Table of ionisation energy and electron affinity for sheets that contain tellurium

The table lists the ionisation energy and electron affinity of 9 sheets that contain tellurium, calculated with optB86b-vdW in VASP. The crystal structures were relaxed beforehand with PBE+D3(BJ), a different method from the one used for these values.

```
crystal                     form  ionisation energy (eV)  electron affinity (eV)
InTe        parallel, Te over Te                     5.3                     4.1
Sb2Te3                  2 layers                     4.8                     4.2
GaTe                    4 layers                     4.8                     4.4
BiSbTe3                 2 layers                     5.0                     4.5
BiAsTe2Se           single layer                     5.3                     4.6
Bi2Te3                  3 layers                     5.1                     4.6
BiSbTeSe2               3 layers                     5.4                     4.9
Bi4Te2Se3S              2 layers                     5.4                     5.0
MoTeS                   2 layers                     6.1                     5.1
```

A larger electron affinity mostly goes with a higher ionisation energy in this table. The tendency does not hold for BiSbTe3 and InTe: BiSbTe3 has the larger electron affinity, 4.5 eV against 4.1 eV, but a lower ionisation energy, 5.0 eV against 5.3 eV. Splitting the table, the 3 crystals that contain selenium give a mean electron affinity of 4.8 eV and the remaining ones 4.5 eV. MoTeS has the largest electron affinity in the table, 5.1 eV, and InTe the smallest, 4.1 eV.